## Band gaps, crystals that contain tellurium

Calculated with PBE+D3 in Quantum ESPRESSO 7.5: band gaps for 11 crystals that contain tellurium. Relaxation of the structures was done earlier, with PBE. The mean atomic mass column comes from the formula, not from the calculations.

```
crystal      structure  mean atomic mass (u)  band gap (eV)
KSrLaTeO6        F-43m                  48.9            2.2
Li2CuTeS3I          Cm                  53.5            1.2
LiCuAgTeS3I         P1                  66.1            1.0
CuAg2TeS3I          Cm                  78.7            0.7
ZnCdTeSe           R3m                  96.1            0.6
MgCdTe2          P-4m2                  98.0            1.4
CuSbTe2            R3m                 110.1            0.0
ZnPbTeSe           R3m                 119.8            0.9
CdTe          P6_3/mmc                 120.0            0.0
CdTe         rock salt                 120.0            0.0
CdTe            P3_221                 120.0            0.0
```

On the whole, mean atomic mass runs against band gap: the larger the band gap, the lower the mean atomic mass, with exceptions. Compare MgCdTe2 and LiCuAgTeS3I. MgCdTe2 has a larger band gap (1.4 eV vs 1.0 eV), but its mean atomic mass is higher: 98.0 u vs 66.1 u.

PBE+D3 usually gives band gaps smaller than measured.